Density and mean nearest-neighbour distance in a set of crystals that contain sodium

The 10 crystals that contain sodium in the table below are compared by their density and mean nearest-neighbour distance, which were computed with UPET at the PET-OMat-S level. While the other values come from the calculations, the mean atomic mass is fixed by the formula of each crystal.

| crystal | structure | density (g/cm³) | mean nearest-neighbour distance (Å) | mean atomic mass (u) |
|---|---|---|---|---|
| Na6ZnSn2 | C2/m | 2.8 | 2.997 | 48.97 |
| Na4Sb4Se7S | R3m | 4.6 | 2.902 | 72.74 |
| Na3BrCl2 | I4/mmm | 2.5 | 2.841 | 36.63 |
| Na3LiAgBr2Cl3 | Imm2 | 3.2 | 2.807 | 44.99 |
| Na2LiScCl6 | Fm-3m | 2.1 | 2.690 | 31.06 |
| NaLiCl2 | R-3m | 2.1 | 2.676 | 25.21 |
| Na4Mg2CS2 | P4/mmm | 1.9 | 2.606 | 24.08 |
| Na3HF2 | C2/m | 2.3 | 2.349 | 18.00 |
| NaMnO2 | P-1 | 4.0 | 2.071 | 27.48 |
| NaClO4 | Cmcm | 2.4 | 1.624 | 20.41 |

There is a tendency in the table for a higher mean atomic mass to go together with a larger mean nearest-neighbour distance, even if not every crystal fits it. One exception can be seen when comparing NaMnO2 with Na4Mg2CS2. Although NaMnO2 has the higher mean atomic mass (27.48 u against 24.08 u), its mean nearest-neighbour distance of 2.071 Å is smaller than that of Na4Mg2CS2, which is 2.606 Å. The mean nearest-neighbour distance ranges from 1.624 Å for NaClO4, which has the smallest mean nearest-neighbour distance, up to 2.997 Å for Na6ZnSn2, which has the largest mean nearest-neighbour distance.